The table lists the substitution energy and change in volume per atom of 16 indium-doped crystals. We calculate all values with PBEsol in Quantum ESPRESSO.

| crystal | crystal structure | defect | substitution energy (eV) | change in volume (%) |
|---|---|---|---|---|
| TiSi2 | Cmcm | In-doped, cell of 30 atoms | 1.59 | 2.4 |
| Ta6SiGe | Pm-3 | In-doped, cell of 32 atoms | 1.52 | 1.6 |
| AlGeP | P3m1 | In-doped, cell of 24 atoms | 1.12 | 1.8 |
| CsCdF3 | cubic perovskite | In-doped, cell of 35 atoms | 0.17 | 1.1 |
| VMn | CsCl type | In-doped, cell of 32 atoms | 2.12 | 1.8 |
| Ti3Al | P6_3/mmc | In-doped, cell of 24 atoms | 0.52 | 1.4 |
| CdSnSb2 | R3m | In-doped, cell of 28 atoms | -0.19 | 0.6 |
| Al3Pt2 | P-3m1 | In-doped, cell of 30 atoms | 1.04 | 1.3 |
| AlCoO3 | R-3 | In-doped, cell of 40 atoms | 4.59 | 2.7 |
| Sc3Al2GaN6 | Cm | In-doped, cell of 24 atoms | 2.81 | 3.8 |
| CaHg | CsCl type | In-doped, cell of 32 atoms | 0.20 | 0.4 |
| CdSe | zinc blende | In-doped, cell of 32 atoms | 0.63 | 1.1 |
| PtS | P4_2/mmc | In-doped, cell of 32 atoms | 0.18 | 1.8 |
| MgZnO2 | P3m1 | In-doped, cell of 32 atoms | 0.99 | 2.7 |
| NbSiC2 | P3m1 | In-doped, cell of 36 atoms | 1.38 | 0.7 |
| W2Si3C5 | R3m | In-doped, cell of 40 atoms | 3.21 | 2.3 |

The substitution energy and the change in volume per atom follow a common trend: where the substitution energy is higher, the change in volume per atom is usually larger too. In-doped NbSiC2 and In-doped PtS illustrate a departure: the substitution energy is 1.38 eV for In-doped NbSiC2 and 0.18 eV for In-doped PtS, but the change in volume per atom of In-doped NbSiC2 (0.7 %) is smaller than that of In-doped PtS (1.8 %).

The defects here are neutral. Their energies assume that atoms are exchanged with the pure elements.